## Films that contain germanium, calculated ionisation energy, electron affinity and minimum direct gap

The table lists ionisation energy, electron affinity and minimum direct gap for 8 films that contain germanium, calculated with LAK in VASP. The crystal structures had been relaxed with PBE before these calculations.

```
crystal         crystal structure             film  ionisation energy (eV)  electron affinity (eV)  minimum direct gap (eV)
GeO2(100)                  rutile            4.5 Å                    9.05                    5.97                    3.327
SiGeO4(010)                  Cmmm           15.5 Å                    8.07                    5.31                    2.821
SiGe2Sn(11-20)                R3m  6.3 Å, H-capped                    4.93                    3.22                    1.913
GeSe2(110)                  I-42d           15.0 Å                    6.45                    4.59                    1.867
Ge5Sn(110)                   C2/m  7.9 Å, H-capped                    5.03                    3.22                    1.810
Si2GeN4(010)               P2_1/m            7.5 Å                    6.07                    4.73                    1.332
Ge3TeSeS(010)                  Cm            8.0 Å                    5.10                    3.92                    1.317
CaGaGeH(11-20)               P3m1            6.2 Å                    4.25                    3.68                    0.700
```

Of all entries, GeO2(100) has the largest minimum direct gap and CaGaGeH(11-20) the smallest minimum direct gap, at 3.327 eV and 0.700 eV. On the whole, the minimum direct gap is larger where the ionisation energy is higher. The trend does not hold for Si2GeN4(010) and SiGe2Sn(11-20). Si2GeN4(010) has the higher ionisation energy, 6.07 eV against 4.93 eV, but its minimum direct gap is smaller, 1.332 eV against 1.913 eV.